The densities of states near the Fermi level in this table come from WC calculations in FLEUR MaX-R8.1 and cover 17 crystals of two elements. All structures come from an earlier relaxation with PBE. The mean atomic mass column comes from the chemical formula alone.

```
crystal           DOS within 0.2 eV of the Fermi level (states/eV per atom)  mean atomic mass (u)
AgW3 (P2/m)                                                           0.655                164.85
Ta2Ir (I4/mcm)                                                        0.851                184.71
WMo (Cmme)                                                            0.557                139.90
Co2Ge (P6_3/mmc)                                                      1.107                 63.50
CaSi (Cmcm)                                                           0.460                 34.08
VPt2 (Immm)                                                           0.713                147.03
AlMo (P4/mmm)                                                         0.695                 61.47
Ga2Au (P4/mmm)                                                        0.343                112.14
GaPb (I-4m2)                                                          0.594                138.46
TiV (WC type)                                                         1.820                 49.40
Ni3Mo (Pmmn)                                                          0.811                 68.01
AgW4 (I4/m)                                                           0.795                168.65
PtBi (NiAs type)                                                      0.483                202.03
WP (WC type)                                                          0.400                107.41
Pd2Pt (I4/mmm)                                                        2.110                135.97
InSn (NiAs type)                                                      0.494                116.76
GaHg2 (P-62m)                                                         0.380                156.97
```

I looked for a link between density of states near the Fermi level and mean atomic mass here and did not find a clear one. Density of states near the Fermi level ranges from 0.343 states/eV per atom for Ga2Au up to 2.110 states/eV per atom for Pd2Pt.